Point defects in crystals that contain nitrogen: distance to the site's neighbours and change in volume per atom

Listed: 9 point defects in crystals that contain nitrogen, with their distance to the site's neighbours and change in volume per atom from PET-OMat-S calculations in UPET 0.3.1.

```
crystal	crystal structure	defect	mean distance to neighbours (Å)	change in volume (%)
Al2GaN3	Cm	S-doped, cell of 36 atoms	2.2477	3.3
Si2GeN4	Cc	V-doped, cell of 28 atoms	1.8696	1.9
Ti3NbCN3	R3m	16.7% O	2.2260	0.6
Hf4C3N	Pm-3m	Sn-doped, cell of 32 atoms	2.3477	0.5
Ta3Nb5N8	P3m1	4.17% O	2.2780	0.1
AlN	zinc blende	3.7% Ge	1.8996	-0.1
Zr3CN	R-3	Hf-doped, cell of 30 atoms	2.2865	-0.2
Al5GaN6	P3m1	Ge-doped, cell of 48 atoms	1.8956	-0.4
ZrTaNb2N4	P3m1	Ti-doped, cell of 32 atoms	2.2035	-0.5
```

Change in volume per atom: maximum 3.3 % (S-doped Al2GaN3), minimum -0.5 % (Ti-doped ZrTaNb2N4). Sorting by change in volume per atom gives no clear order in the distance to the site's neighbours.